# Results for point defects in crystals that contain silicon: maximum shift of a host atom and maximum gap near the Fermi level

The following table summarises maximum shift of a host atom and maximum gap near the Fermi level for 12 point defects in crystals that contain silicon. The values were computed in VASP at the PBE+D3(BJ) level.

| crystal | crystal structure | defect | max. shift of a host atom (Å) | max. gap near the Fermi level (eV) |
|---|---|---|---|---|
| Si3As2O9 | P6_3/m | O vacancy (next to 1 As and 1 Si), cell of 27 atoms | 0.4 | 3.578 |
| SiSnS4 | P-4m2 | Si-on-S antisite (next to 2 Si), cell of 24 atoms | 0.1 | 0.309 |
| MgSiO3 | R3c | Mg vacancy, cell of 39 atoms | 0.1 | 5.141 |
| SiC | P6_3mc | C vacancy (site 2 of 2), cell of 31 atoms | 0.1 | 0.588 |
| Be2SiGeAs4 | I-4 | Si-on-Be antisite (site 2 of 2), cell of 40 atoms | 0.1 | 0.420 |
| SiSe2 | Ibam | Si vacancy, cell of 35 atoms | 0.7 | 1.247 |
| ZnAl2SiO6 | P-3m1 | Al-on-Zn antisite, cell of 40 atoms | 0.2 | 2.355 |
| SiP2 | Pbam | Si interstitial, cell of 49 atoms | 0.3 | 0.644 |
| SiSnSe2S2 | Pm | S vacancy (next to 2 Si and 1 Sn), cell of 23 atoms | 1.3 | 0.382 |
| Hg2SiO4 | Fddd | Hg vacancy, cell of 27 atoms | 0.2 | 1.403 |
| MgAl2SiO6 | P-3m1 | Mg-on-Al antisite, cell of 40 atoms | 0.1 | 1.998 |
| ZnSiN2 | R3m | H interstitial, cell of 29 atoms | 0.2 | 0.867 |

No clear relation between the maximum gap near the Fermi level and the maximum shift of a host atom is found in this table. Averaged over the 5 crystals that contain oxygen, the maximum gap near the Fermi level is 2.895 eV. For the remaining crystals the average is 0.637 eV. The maximum gap near the Fermi level is largest for the Mg vacancy in MgSiO3, with 5.141 eV, and smallest for the Si-on-S antisite in SiSnS4, with 0.309 eV.